**Table of density of states near the Fermi level, formation energy and mean nearest-neighbour distance for crystals of space group Pmm2 that contain iridium**

The table lists the density of states near the Fermi level, formation energy and mean nearest-neighbour distance of 18 crystals of space group Pmm2 that contain iridium, calculated with PBEsol in VASP 6.6.1.

\begin{tabular}{lrrr}
\hline
crystal & DOS within 0.2 eV of the Fermi level (states/eV per atom) & formation energy (eV/atom) & mean nearest-neighbour distance (Å) \\
\hline
Co2AgIr & 1.082 & 0.3634 & 2.5440 \\
AgIrWMo & 0.685 & 0.1631 & 2.7481 \\
Al5Ag2IrRu & 0.684 & 0.1289 & 2.5245 \\
Cu5AgPtIr & 0.473 & 0.0370 & 2.5182 \\
AlCd3Ir3As & 0.523 & 0.0247 & 2.6273 \\
Al5Cu2IrRu & 0.662 & -0.0314 & 2.4627 \\
Fe2CoPt2Ir3 & 1.076 & -0.0379 & 2.6097 \\
Co3IrMo4 & 0.921 & -0.0752 & 2.5979 \\
Ir5Re3 & 0.709 & -0.1452 & 2.6841 \\
Al5Ni2IrRu & 0.732 & -0.2364 & 2.4510 \\
PtIrWMo & 0.505 & -0.3387 & 2.7230 \\
Al4NiAg2Ir & 0.320 & -0.4160 & 2.5715 \\
Al3Ir & 0.240 & -0.4471 & 2.6517 \\
Al4NiCu2Ir & 0.327 & -0.5138 & 2.5190 \\
NiIrSi2 & 0.285 & -0.5924 & 2.3579 \\
PdIrSi2 & 0.289 & -0.6006 & 2.4439 \\
Al4Ni2IrRu & 0.438 & -0.7511 & 2.5043 \\
Al4Ni2PtIr & 0.342 & -0.7995 & 2.4931 \\
\hline
\end{tabular}

Crystals with a higher density of states near the Fermi level tend to have a higher formation energy as well. Compare Al5Ni2IrRu and Cu5AgPtIr. The density of states near the Fermi level is higher for Al5Ni2IrRu (0.732 states/eV per atom) than for Cu5AgPtIr (0.473 states/eV per atom), while the formation energy is lower for Al5Ni2IrRu (−0.2364 eV/atom) than for Cu5AgPtIr (0.0370 eV/atom). The density of states near the Fermi level ranges from 0.240 states/eV per atom for Al3Ir to 1.082 states/eV per atom for Co2AgIr.